### On the defect formation energy and density of states near the Fermi level of point defects in crystals that contain tungsten

The table lists the defect formation energy and density of states near the Fermi level of 9 point defects in crystals that contain tungsten, calculated with PBE+D3(BJ) in the unnamed plane-wave code.

| crystal | crystal structure | defect | defect formation energy (eV) | DOS within 0.4 eV of the Fermi level (states/eV per atom) |
|---|---|---|---|---|
| TaWSe2S2 | P3m1 | Ta-on-W antisite, cell of 24 atoms | -0.76 | 0.5 |
| VWS4 | P-6m2 | V-on-W antisite, cell of 24 atoms | -0.01 | 0.4 |
| NbWSeS3 | P3m1 | Se-on-S antisite (site 1 of 3), cell of 24 atoms | 0.51 | 0.4 |
| W2Te3Se | Pm | Se vacancy (site 1 of 2), cell of 23 atoms | 3.60 | 0.4 |
| V2W2Te3S5 | Cm | S vacancy (site 2 of 5), cell of 23 atoms | 3.64 | 0.5 |
| NbWSe2S2 | P3m1 | S vacancy (next to 3 W), cell of 23 atoms | 3.93 | 0.4 |
| NbWSe4 | P-6m2 | Se-on-W antisite, −2.4% biaxial strain in the (0001) plane, cell of 24 atoms | 4.71 | 0.6 |
| VWMo2S8 | Cm | Mo vacancy (site 1 of 2), cell of 23 atoms | 5.73 | 0.3 |
| NbWMo2S8 | Imm2 | Mo vacancy, cell of 23 atoms | 6.39 | 0.4 |

With 6.39 eV, the Mo vacancy in NbWMo2S8 has the highest defect formation energy of all, while the defect formation energy of the Ta-on-W antisite in TaWSe2S2, -0.76 eV, is the lowest in the table. No tendency connects the density of states near the Fermi level with the defect formation energy among these crystals. All defects are taken as neutral. Their energies are given for atoms exchanged with the pure elements.